The table below lists the calculated maximum shift of a host atom, maximum atomic spin moment and gap between filled and empty levels of 10 oxygen interstitials. All values were obtained with PBE in VASP 6.6.1.

```json
[
  {"crystal": "Si5Sn", "crystal structure": "P2/m", "defect": "O interstitial, cell of 25 atoms", "max. shift of a host atom (Å)": 0.462, "max. spin moment of an atom (μB)": 0.00, "gap between filled and empty levels (eV)": 0.0},
  {"crystal": "Li4VSbO6", "crystal structure": "C2", "defect": "O interstitial, cell of 37 atoms", "max. shift of a host atom (Å)": 0.930, "max. spin moment of an atom (μB)": 1.80, "gap between filled and empty levels (eV)": 0.2},
  {"crystal": "BaCuB2O5", "crystal structure": "C2", "defect": "O interstitial, cell of 28 atoms", "max. shift of a host atom (Å)": 0.559, "max. spin moment of an atom (μB)": 0.47, "gap between filled and empty levels (eV)": 0.0},
  {"crystal": "LaScNb2O8", "crystal structure": "I-4", "defect": "O interstitial, cell of 25 atoms", "max. shift of a host atom (Å)": 0.289, "max. spin moment of an atom (μB)": 0.68, "gap between filled and empty levels (eV)": 0.0},
  {"crystal": "Cu2O", "crystal structure": "Pn-3m", "defect": "O interstitial, cell of 25 atoms", "max. shift of a host atom (Å)": 0.384, "max. spin moment of an atom (μB)": 0.36, "gap between filled and empty levels (eV)": 0.0},
  {"crystal": "TaNbO5", "crystal structure": "Pmm2", "defect": "O interstitial, cell of 29 atoms", "max. shift of a host atom (Å)": 0.240, "max. spin moment of an atom (μB)": 1.21, "gap between filled and empty levels (eV)": 1.0},
  {"crystal": "Mg2As2O7", "crystal structure": "C2/m", "defect": "O interstitial, cell of 34 atoms", "max. shift of a host atom (Å)": 0.485, "max. spin moment of an atom (μB)": 1.02, "gap between filled and empty levels (eV)": 1.2},
  {"crystal": "TaFeO4", "crystal structure": "P2_1/c", "defect": "O interstitial, cell of 37 atoms", "max. shift of a host atom (Å)": 0.742, "max. spin moment of an atom (μB)": 3.79, "gap between filled and empty levels (eV)": 0.6},
  {"crystal": "ZnCr2O4", "crystal structure": "I4_1/amd", "defect": "O interstitial, cell of 29 atoms", "max. shift of a host atom (Å)": 0.684, "max. spin moment of an atom (μB)": 2.75, "gap between filled and empty levels (eV)": 1.3},
  {"crystal": "MnZn4Te5", "crystal structure": "Cm", "defect": "O interstitial, cell of 31 atoms", "max. shift of a host atom (Å)": 0.620, "max. spin moment of an atom (μB)": 4.26, "gap between filled and empty levels (eV)": 0.3}
]
```

There is a general tendency for the maximum atomic spin moment to be larger in crystals whose gap between filled and empty levels is larger. Not every pair follows the rule. For the O interstitial in Mg2As2O7 the gap between filled and empty levels is 1.2 eV and for the O interstitial in MnZn4Te5 it is 0.3 eV, yet the maximum atomic spin moment of the O interstitial in Mg2As2O7 (1.02 μB) is smaller than that of the O interstitial in MnZn4Te5 (4.26 μB).